## Worked example on crystals that contain arsenic: minimum direct gaps

The values in the table were not taken from experiment but calculated with revPBE in ABINIT: they gave the minimum direct gaps of 7 crystals that contain arsenic. We took the crystal structures as previously relaxed with PBEsol. The column for mean atomic mass did not come from the calculations. It was worked out from the formula.

| crystal | structure | mean atomic mass (u) | minimum direct gap (eV) |
|---|---|---|---|
| In2AsP | P-4m2 | 83.88 | 0.224 |
| Al8Sb4AsP3 | R3m | 54.42 | 0.471 |
| Al4Sb3As | P-43m | 68.52 | 1.009 |
| Al5SbAs4 | I-4m2 | 55.64 | 1.251 |
| Al3AsP2 | Imm2 | 36.30 | 1.618 |
| K2CuAsCl6 | Fm-3m | 42.94 | 1.665 |
| B6As | R-3m | 19.97 | 2.729 |

When the crystals were compared by mean atomic mass and by minimum direct gap, a higher mean atomic mass was mostly matched by a smaller minimum direct gap. This did not hold for Al4Sb3As and Al8Sb4AsP3. Although the mean atomic mass was higher for Al4Sb3As (68.52 u) than for Al8Sb4AsP3 (54.42 u), the minimum direct gap of Al4Sb3As (1.009 eV) was larger than that of Al8Sb4AsP3 (0.471 eV). In this set, the minimum direct gap ranged from 0.224 eV for In2AsP to 2.729 eV for B6As. The 3 crystals that contain phosphorus had a mean minimum direct gap of 0.771 eV, against 1.663 eV for the rest.